# Calculated minimum direct gaps of crystals that contain nitrogen

This table gives minimum direct gaps for 7 crystals that contain nitrogen. The values are not measured. They were calculated with mBJ, using VASP 6.6.1. The crystal structures were relaxed beforehand with a different method, rev-vdW-DF2. Unlike the other columns, the mean atomic mass is fixed by the formula and needs no calculation.

```
crystal        minimum direct gap (eV)  mean atomic mass (u)
InBN2 (Pmm2)                       1.6                  38.4
BN (P6_3/mmc)                      5.4                  12.4
BN (Fmm2)                          6.3                  12.4
AlBN2 (Pm)                         4.1                  16.5
AlPN2 (C2/m)                       2.6                  21.5
AlB2N3 (Cm)                        4.2                  15.1
AlBN2 (C2/m)                       4.3                  16.5
```

As a rule of thumb for this table, the larger the minimum direct gap, the lower the mean atomic mass. Not every pair of crystals follows it. AlBN2 (C2/m) and AlB2N3 do not follow this tendency. AlBN2 (C2/m) has the larger minimum direct gap (4.3 eV against 4.2 eV), but its mean atomic mass is higher (16.5 u against 15.1 u). BN (Fmm2) has the largest minimum direct gap, 6.3 eV. InBN2 has the smallest, 1.6 eV.